# A table of distance to the site's neighbours, maximum gap near the Fermi level and maximum atomic spin moment for point defects in crystals that contain aluminium

The distance to the site's neighbours, maximum gap near the Fermi level and maximum atomic spin moment given below for 15 point defects in crystals that contain aluminium come from calculations with PBE in VASP 6.6.1.

```
crystal    crystal structure                                           defect  mean distance to neighbours (Å)  max. gap near the Fermi level (eV)  max. spin moment of an atom (μB)
ScAlCl6                  R-3                       Hg-doped, cell of 32 atoms                            2.627                               2.451                              0.07
LaYScAlO6                 R3                       Ba-doped, cell of 40 atoms                            2.540                               4.460                              0.08
ScAl2InO6                 R3                       Cd-doped, cell of 40 atoms                            2.237                               2.971                              0.08
Al3GaO6                   R3                       Zn-doped, cell of 40 atoms                            2.076                               4.104                              0.10
Al3InO6                   R3                       Cd-doped, cell of 40 atoms                            2.267                               3.319                              0.10
GaAlN2                   R3m                       Pb-doped, cell of 28 atoms                            2.265                               1.290                              0.17
Al2SeS                     –                 P-doped, sheet, cell of 36 atoms                            2.316                               1.214                              0.22
La2AlGaO6                R-3                       Pb-doped, cell of 40 atoms                            2.263                               2.076                              0.28
YScAl4N6                  Cm                                          16.7% C                            2.002                               1.338                              0.33
ScAlO3                   R32                                          8.33% F                            2.091                               3.897                              0.37
AlInCu2O4               C2/m                                         12.5% Pd                            2.028                               0.208                              0.40
Al2O3                    R3m  16.7% N, −2% biaxial strain in the (0001) plane                            2.058                               2.492                              0.63
AlCuO2                  R-3m                       Au-doped, cell of 28 atoms                            2.203                               0.911                              0.74
LaYAl2O6                 R32                       Ti-doped, cell of 40 atoms                            2.060                               2.426                              0.91
AlN                 P6_3/mmc                       Er-doped, cell of 32 atoms                            2.176                               1.710                              2.85
```

On the whole, crystals with a larger maximum atomic spin moment tend to have a smaller distance to the site's neighbours, although the trend is not without exceptions. A counterexample is Er-doped AlN, whose maximum atomic spin moment (2.85 μB) is larger than that of YScAl4N6 with 16.7% C (0.33 μB) but whose distance to the site's neighbours (2.176 Å) is larger than the value for YScAl4N6 with 16.7% C (2.002 Å).

P-doped Al2SeS likewise breaks the pattern when set beside Cd-doped ScAl2InO6. With 0.22 μB, its maximum atomic spin moment is larger than the 0.08 μB of Cd-doped ScAl2InO6, but its distance to the site's neighbours (2.316 Å) is larger than that of Cd-doped ScAl2InO6 (2.237 Å). Er-doped AlN stands out with the largest maximum atomic spin moment, 2.85 μB, whereas the smallest value, 0.07 μB, is found for Hg-doped ScAlCl6. Averaged over the 3 crystals that contain nitrogen, the maximum atomic spin moment is 1.12 μB, whereas the remaining crystals average 0.33 μB.